**Density, shear modulus and lattice parameter a of crystals with the fluorite structure**

The density, shear modulus and lattice parameter a of 15 crystals with the fluorite structure in this table come from MACE-MPA-0 calculations in MACE.

| crystal | density (g/cm³) | shear modulus (GPa) | a (Å) |
|---|---|---|---|
| PtSn2 | 10.2 | 24 | 6.5598 |
| AuSn2 | 9.2 | 14 | 6.8030 |
| HgF2 | 8.7 | 12 | 5.6706 |
| SnO2 | 7.6 | 72 | 5.0969 |
| TbH2 | 7.5 | 58 | 5.2285 |
| NiCu2 | 7.3 | 7 | 5.5281 |
| NbH2 | 6.7 | 57 | 4.5528 |
| NbO2 | 6.4 | 62 | 5.0534 |
| ZrO2 | 6.0 | 82 | 5.1581 |
| CrH2 | 5.2 | 72 | 4.1062 |
| CoSi2 | 4.9 | 73 | 5.3786 |
| TiO2 | 4.7 | 84 | 4.8311 |
| SrI2 | 4.3 | 5 | 8.0505 |
| ZrS2 | 4.2 | 11 | 6.2638 |
| SrBr2 | 4.0 | 8 | 7.4410 |

TiO2 has the highest shear modulus in the table, 84 GPa, and SrI2 the lowest, 5 GPa. A smaller lattice parameter a is mostly found in crystals whose shear modulus is higher. Compare CoSi2 and NbH2: the shear modulus is higher for CoSi2 (73 GPa, against 57 GPa), but the lattice parameter a is larger (5.3786 Å, against 4.5528 Å). The tendency also fails for AuSn2 and NiCu2. With 14 GPa against 7 GPa, AuSn2 has the higher shear modulus, while its lattice parameter a is larger: 6.8030 Å against 5.5281 Å. Among the 4 crystals that contain oxygen, the mean shear modulus is 75 GPa. Among the others it is 31 GPa.